# Computed values of formation energy and band gap for crystals of space group C2/m

Calculations with optPBE-vdW in VASP 6.6.1 were carried out for 13 crystals of space group C2/m, and the resulting formation energy and band gap are tabulated below.

```
crystal     formation energy (eV/atom)  band gap (eV)
LaScAu2O4                       -2.362            2.4
Y2AlCu3O6                       -2.445            2.3
YAl2Cu3O6                       -2.328            1.9
GeO2                            -1.746            1.9
Sc2InCu3O6                      -2.142            1.7
SrCa2Te3                        -1.765            1.7
LaAlAu2O4                       -2.079            1.4
LaInAu2O4                       -1.718            1.3
Mg2TaN3                         -1.281            1.2
ScIn2Cu3O6                      -1.711            1.0
LaGaAu2O4                       -1.730            1.0
CoGe                            -0.173            0.0
IrGe                            -0.168            0.0
```

A tendency can be seen in the table: where the formation energy is higher, the band gap is usually smaller. An exception to this is found in GeO2 and Sc2InCu3O6. The formation energy of GeO2 is higher (-1.746 eV/atom against -2.142 eV/atom), yet its band gap is larger, at 1.9 eV compared with 1.7 eV.